**Crystals that contain tellurium: volume per atom and density**

The following table collects calculated volume per atom and density for 12 crystals that contain tellurium. We obtain them with PBE in VASP. The calculations do not produce the mean atomic mass. It follows from the formula.

| crystal | structure | mean atomic mass (u) | volume per atom (Å³) | density (g/cm³) |
|---|---|---|---|---|
| SrB5Te | P4/mmm | 38.47 | 14.47 | 4.42 |
| B2Te | Cmmm | 49.74 | 17.29 | 4.78 |
| ZnBe2Te2Se | P6/mmm | 69.60 | 23.51 | 4.92 |
| BeTe | P6/mmm | 68.31 | 21.11 | 5.37 |
| Zn5CdTe6 | P1 | 100.41 | 30.67 | 5.44 |
| Mg3Cd2Te3 | P-4m2 | 85.07 | 25.94 | 5.45 |
| Cd3Hg2Te5 | I-4m2 | 137.64 | 36.49 | 6.26 |
| Nb2MoTe6 | P1 | 116.37 | 28.38 | 6.81 |
| Cd6Te | P4/mmm | 114.58 | 26.18 | 7.27 |
| HfMoTe6 | P312 | 130.00 | 29.66 | 7.28 |
| PtSn2Te3 | P6/mmm | 135.88 | 30.66 | 7.36 |
| PtTe | R-3m | 161.34 | 23.78 | 11.27 |

Crystals with a higher mean atomic mass mostly have a higher density as well. Cd3Hg2Te5 runs against this tendency: its mean atomic mass is higher than that of Cd6Te (137.64 u against 114.58 u), yet its density is lower (6.26 g/cm³ against 7.27 g/cm³). Cd3Hg2Te5 has heavier atoms than Cd6Te, yet it has the lower density. The reason lies in the volume per atom, which is 36.49 Å³ for Cd3Hg2Te5 and 26.18 Å³ for Cd6Te. The density ranges from 4.42 g/cm³ for SrB5Te to 11.27 g/cm³ for PtTe.